# Crystals that contain oxygen: minimum optical phonon frequency and Poisson's ratio

The minimum optical phonon frequency and Poisson's ratio below were calculated for 13 crystals that contain oxygen with MACE-MPA-0+D3(BJ), using MACE. Mean atomic masses come from the formulas, not from the calculations.

| crystal | min. optical phonon at Γ (cm⁻¹) | mean atomic mass (u) | Poisson's ratio |
|---|---|---|---|
| Ba2YTaO6 (P4/mmm) | −175.9 | 64.1 | 0.25 |
| SnTeO4 (Cmmm) | −113.3 | 51.7 | 0.35 |
| Ba2ZrPbO6 (P4/mmm) | −64.6 | 66.9 | 0.27 |
| ZnSn7O8 (I4mm) | 24.0 | 64.0 | 0.34 |
| La2AlGaO6 (R-3) | 47.4 | 47.1 | 0.29 |
| SiSn2PbO8 (C2) | 52.3 | 50.1 | 0.37 |
| La2TiPbO6 (R-3) | 67.5 | 62.9 | 0.35 |
| AlGaBi2O6 (R-3) | 72.8 | 61.1 | 0.27 |
| LuAlGa2O6 (Cm) | 92.8 | 43.7 | 0.31 |
| ScTaO4 (I-4m2) | 101.5 | 48.3 | 0.35 |
| SiGe2SnO8 (Pmmm) | 112.1 | 35.0 | 0.26 |
| ScHf2AlO7 (C2) | 114.4 | 49.2 | 0.29 |
| YAlO3 (R-3) | 171.2 | 32.8 | 0.32 |

At 0.37, the Poisson's ratio of SiSn2PbO8 is the highest in the table. At 0.25, that of Ba2YTaO6 is the lowest. The mean atomic mass says little about the Poisson's ratio in this set of crystals. SiSn2PbO8 and ScHf2AlO7 have nearly the same mean atomic mass (50.1 u and 49.2 u) but clearly different Poisson's ratio: 0.37 against 0.29. In this table a negative frequency denotes an imaginary mode. Its presence means the structure is unstable as given.